For 16 crystals with the half-Heusler structure, we collect here the formation energy, lattice parameter a and shear modulus as calculated with MACE-MPA-0 using MACE. Note on the columns: the mean atomic mass is derived from the formula, not from the calculations.

<table>
<tr><th>crystal</th><th>formation energy (eV/atom)</th><th>a (Å)</th><th>mean atomic mass (u)</th><th>shear modulus (GPa)</th></tr>
<tr><td>ZrNiGe</td><td>-0.744</td><td>5.896</td><td>74</td><td>72</td></tr>
<tr><td>HfCoSi</td><td>-0.665</td><td>5.758</td><td>89</td><td>72</td></tr>
<tr><td>ScNiAs</td><td>-0.977</td><td>5.820</td><td>60</td><td>68</td></tr>
<tr><td>ScNiP</td><td>-1.033</td><td>5.649</td><td>45</td><td>68</td></tr>
<tr><td>ScNiSb</td><td>-0.906</td><td>6.110</td><td>75</td><td>66</td></tr>
<tr><td>HfPtSi</td><td>-1.016</td><td>6.088</td><td>134</td><td>63</td></tr>
<tr><td>ZrCoP</td><td>-0.849</td><td>5.690</td><td>60</td><td>61</td></tr>
<tr><td>ScNiBi</td><td>-0.628</td><td>6.262</td><td>104</td><td>51</td></tr>
<tr><td>LiAlGe</td><td>-0.262</td><td>5.994</td><td>36</td><td>33</td></tr>
<tr><td>LiTbSn</td><td>-0.445</td><td>6.615</td><td>95</td><td>32</td></tr>
<tr><td>ScPdSn</td><td>-0.835</td><td>6.447</td><td>90</td><td>28</td></tr>
<tr><td>NiReSb</td><td>0.621</td><td>5.875</td><td>122</td><td>26</td></tr>
<tr><td>VMoSi</td><td>0.301</td><td>5.815</td><td>58</td><td>22</td></tr>
<tr><td>TiVSi</td><td>0.337</td><td>5.939</td><td>42</td><td>16</td></tr>
<tr><td>PdGeAs</td><td>-0.201</td><td>6.097</td><td>85</td><td>11</td></tr>
<tr><td>ZnAlPd</td><td>-0.417</td><td>5.949</td><td>66</td><td>11</td></tr>
</table>

Looking down the table, the crystals with a higher formation energy mostly show a lower shear modulus. ZrNiGe does not fit this tendency: its formation energy is higher than that of HfPtSi (-0.744 eV/atom against -1.016 eV/atom), yet its shear modulus is higher (72 GPa against 63 GPa). Taken as a group, the 3 crystals that contain palladium show a mean shear modulus of 17 GPa. For the remaining crystals the mean is 50 GPa. A close match in formation energy does not guarantee a similar shear modulus. For ZrCoP and ScPdSn, the formation energy is -0.849 eV/atom and -0.835 eV/atom, while the shear modulus is 61 GPa and 28 GPa.